Table of volume per atom, density and band gap for crystals of space group P4/mmm

The table listed the volume per atom, density and band gap of 7 crystals of space group P4/mmm, calculated with OFR2 in VASP. The mean atomic mass was not a calculated result. It followed directly from the chemical formula.

```
crystal    mean atomic mass (u)  volume per atom (Å³)  density (g/cm³)  band gap (eV)
Al2SbAs                    62.7                20.758            5.013           0.00
Zn3BN3                     35.6                10.354            5.704           0.00
WMo                       139.9                15.604           14.887           0.00
NaMg4As2P                  37.6                22.781            2.743           0.85
KMg4As2P                   39.6                23.987            2.744           1.26
RbMg4As2P                  45.4                24.601            3.067           1.36
CsMg4As2P                  51.4                25.473            3.349           1.42
```

A larger volume per atom mostly went together with a larger band gap. Where a single element was replaced by the one below it in its group, the band gap increased each time (NaMg4As2P 0.85 eV, KMg4As2P 1.26 eV, RbMg4As2P 1.36 eV, CsMg4As2P 1.42 eV).